# Computed Sommerfeld coefficient, quasiparticle mass enhancement and maximum instantaneous d-shell moment for crystals of the CsCl type that contain nickel

We calculated the Sommerfeld coefficient, quasiparticle mass enhancement and maximum instantaneous d-shell moment of 6 crystals of the CsCl type that contain nickel. The method was PBEsol+DMFT, and the runs were done in w2dynamics. The geometries were fixed in advance. They had been relaxed with r2SCAN. The DMFT results are for the paramagnetic state at 600 K. The mean atomic mass is not a calculated result. It follows directly from the formula.

```
crystal  Sommerfeld coefficient γ (mJ/(K²·mol of atoms))  mean atomic mass (u)  mass enhancement  max. instantaneous moment of a d shell (μB)
InNi                                                1.21                    87              1.25                                          0.9
NiSn                                                1.51                    89              1.19                                          0.9
NiPt                                                7.58                   127              1.53                                          1.1
AlNi                                                0.99                    43              1.15                                          0.9
NiAu                                                7.37                   128              2.68                                          1.0
NiGe                                                1.29                    66              1.16                                          1.0
```

In the table, NiAu has the largest quasiparticle mass enhancement. That value is 2.68. At the other end sits AlNi, with 1.15. The mean atomic mass and the quasiparticle mass enhancement tend to move together. A higher mean atomic mass usually comes with a larger quasiparticle mass enhancement. There can be exceptions. Compare NiSn with InNi. The mean atomic mass is 89 u for NiSn and 87 u for InNi. The quasiparticle mass enhancement is 1.19 for NiSn and 1.25 for InNi. So here the trend breaks, since the quasiparticle mass enhancement of NiSn is smaller.